**Table of calculated net spin moment per atom and density of states near the Fermi level: crystals of space group P4/mmm that contain nickel**

For 8 crystals of space group P4/mmm that contain nickel, the net spin moment per atom and density of states near the Fermi level were calculated with r2SCAN, using VASP. The results are given in the table below. All calculations used structures that had been relaxed beforehand with PBE.

```
crystal   net moment per atom (μB)  DOS within 0.2 eV of the Fermi level (states/eV per atom)
Fe2NiRu                      2.084                                                       0.94
Fe3Co2Ni                     2.236                                                       0.82
MnFeNi2                      2.019                                                       0.64
AlFeNi2                      0.974                                                       0.63
FeNiAu2                      0.862                                                       0.60
MnAlNi6                      0.809                                                       0.55
MnAlInNi                     0.793                                                       0.45
LiNiO2                       0.395                                                       0.36
```

The net spin moment per atom ranges from 0.395 μB for LiNiO2 to 2.236 μB for Fe3Co2Ni. The net spin moment per atom and the density of states near the Fermi level mostly move in the same direction. A crystal with a larger net spin moment per atom usually also has a higher density of states near the Fermi level.

One exception: Fe3Co2Ni has a larger net spin moment per atom than Fe2NiRu (2.236 μB against 2.084 μB), while the density of states near the Fermi level of Fe3Co2Ni is lower (0.82 states/eV per atom against 0.94 states/eV per atom). Of the crystals in the table, 5 contain iron. Their mean net spin moment per atom is 1.635 μB, while the remaining crystals average 0.666 μB.